### Computed electron affinity, band gap and ionisation energy, films that contain aluminium

The table gives electron affinity, band gap and ionisation energy for 15 films that contain aluminium, calculated with PBE0@PBE in GPAW 26.7.0. Before these calculations, each structure was relaxed using PBEsol.

| crystal | crystal structure | film | electron affinity (eV) | band gap (eV) | ionisation energy (eV) |
|---|---|---|---|---|---|
| CaLiAlF6(11-20) | P312 | 10.0 Å | 1.5 | 9.249 | 10.712 |
| AlHO2(010) | Pnma | 4.3 Å | 3.8 | 6.486 | 10.322 |
| Ga3AlN4(11-20) | P3m1 | 7.9 Å | 3.1 | 3.927 | 7.006 |
| GaAl3N4(11-20) | P3m1 | 7.8 Å | 2.5 | 4.394 | 6.931 |
| AlP(110) | zinc blende | 9.7 Å | 4.3 | 2.297 | 6.550 |
| AlInP2(11-20) | R3m | 8.0 Å | 3.5 | 2.757 | 6.298 |
| Al2GaAs2P(11-20) | P3m1 | 5.9 Å | 4.5 | 1.605 | 6.120 |
| AlAs(11-20) | wurtzite | 16.0 Å | 3.3 | 2.815 | 6.090 |
| AlTlAsP(11-20) | P3m1 | 8.2 Å | 3.6 | 2.409 | 6.016 |
| Al3In2As5(100) | Imm2 | 6.2 Å | 4.4 | 1.553 | 5.934 |
| Al2GaIn3As3P3(010) | Cm | 18.4 Å | 3.6 | 2.350 | 5.934 |
| AlSb(10-10) | wurtzite | 15.0 Å | 3.3 | 2.192 | 5.493 |
| Al2SbAs(110) | – | 8 Å, Sb at the surface | 3.7 | 1.666 | 5.411 |
| AlIn2Sb3(11-20) | P3m1 | 9.1 Å | 3.4 | 1.913 | 5.311 |
| Al3In2B5N10(11-20) | – | 7 Å, In at the surface | 2.8 | 2.474 | 5.265 |

The electron affinity ranges from 1.5 eV for CaLiAlF6(11-20) to 4.5 eV for Al2GaAs2P(11-20). As a rule, though with exceptions, a crystal with a larger electron affinity here has a smaller band gap.

Not every pair follows the tendency. AlHO2(010) has a larger electron affinity than AlSb(10-10) (3.8 eV and 3.3 eV), but its band gap is larger (6.486 eV and 2.192 eV). Among the crystals, the 3 that contain nitrogen average 2.8 eV in electron affinity. The others average 3.6 eV.